Calculated mean nearest-neighbour distance and density of states near the Fermi level of crystals of space group P-62m

We calculated the mean nearest-neighbour distance and density of states near the Fermi level of 9 crystals of space group P-62m with LDA in CP2K 2026.2. The results are collected in the table.

```
crystal	mean nearest-neighbour distance (Å)	DOS within 0.2 eV of the Fermi level (states/eV per atom)
Sc6VTe2	2.80	0.75
Sc6CoTe2	2.78	1.21
Sc6FeTe2	2.76	1.02
YGaSn	2.72	0.36
LaZnNi	2.69	0.67
Ti6Si2Ge	2.55	0.61
Mo6Si2Ge	2.53	0.57
Ni6Sn2B	2.22	0.46
Ni6BAs2	2.19	0.25
```

Sc6VTe2 shows the largest mean nearest-neighbour distance in the table, 2.80 Å, while Ni6BAs2 shows the smallest, 2.19 Å. The density of states near the Fermi level and the mean nearest-neighbour distance tend to rise together: a higher density of states near the Fermi level usually comes with a larger mean nearest-neighbour distance. Ti6Si2Ge does not follow this tendency: its density of states near the Fermi level is higher than that of YGaSn (0.61 states/eV per atom compared with 0.36 states/eV per atom), yet its mean nearest-neighbour distance is smaller (2.55 Å compared with 2.72 Å).